# Formation energy, volume per atom and net spin moment per atom of crystals that contain fluorine

The formation energy, volume per atom and net spin moment per atom shown for these 10 crystals that contain fluorine come from PBE+U calculations run in VASP.

```
crystal     structure  formation energy (eV/atom)  volume per atom (Å³)  net moment per atom (μB)
NaCdNi2F7        Imma                      -2.515                 12.68                      0.00
ScV2F11        I4/mcm                      -3.273                 12.81                      0.14
RbInNi2F10       Pmma                      -2.274                 13.42                      0.00
VTeO3F         P2_1/m                      -2.124                 14.22                      0.00
RbFeRhF6         Imma                      -2.437                 16.37                      0.00
Cs3Mg2MnF9   P6_3/mmc                      -3.340                 16.55                      0.33
K2MnCdF6       P4/mmm                      -2.861                 16.71                      0.00
K4SrFe3F12       R-3m                      -2.985                 17.50                      0.20
BaVAgF6         P-31c                      -3.130                 18.01                      0.22
Cs2RbCo2F9   P6_3/mmc                      -2.644                 18.49                      0.57
```

In most cases, a crystal with a larger net spin moment per atom has a lower formation energy. Compared with ScV2F11, Cs2RbCo2F9 has the larger net spin moment per atom (0.57 μB against 0.14 μB) and still the higher formation energy (-2.644 eV/atom against -3.273 eV/atom).